## Crystals that contain sulfur: formation energy and mean nearest-neighbour distance

For 15 crystals that contain sulfur we calculated the formation energy and mean nearest-neighbour distance with r2SCAN, using VASP, and the results are collected in the following table.

```
crystal     structure  formation energy (eV/atom)  mean nearest-neighbour distance (Å)
Cu2ZnSnS4        Aem2                      -0.499                                 2.30
BePbS2           P3m1                      -0.677                                 2.32
LiS          P6_3/mmc                      -1.105                                 2.36
CoNiSeS          P3m1                      -0.263                                 2.37
TlCuS2          I-42d                      -0.327                                 2.37
Hf2CS        P6_3/mmc                      -1.549                                 2.38
Ta2S5            P2/m                      -0.760                                 2.38
ZnCdSeS          Pmm2                      -0.820                                 2.44
La3AgGeS7        P6_3                      -1.783                                 2.47
Mg2Cd3TeS4      I-4m2                      -1.063                                 2.53
SrSeS            Cmmm                      -1.485                                 2.56
Cd3HgTe2S2       P3m1                      -0.518                                 2.63
MgSn2S3          Immm                      -0.764                                 2.71
GaIn2S3          Immm                      -0.504                                 2.71
Cd10Te8SeS         Pm                      -0.583                                 2.76
```

Of the crystals in the table, CoNiSeS has the highest formation energy, at -0.263 eV/atom, and La3AgGeS7 has the lowest formation energy, at -1.783 eV/atom. Sorting by mean nearest-neighbour distance leaves the formation energy without a clear pattern. A similar mean nearest-neighbour distance does not mean a similar formation energy: TlCuS2 has 2.37 Å and Hf2CS has 2.38 Å, but their formation energies are -0.327 eV/atom and -1.549 eV/atom.

It is worth keeping in mind that such calculations cannot tell us whether each of these crystals can be made, and a few exist only on paper.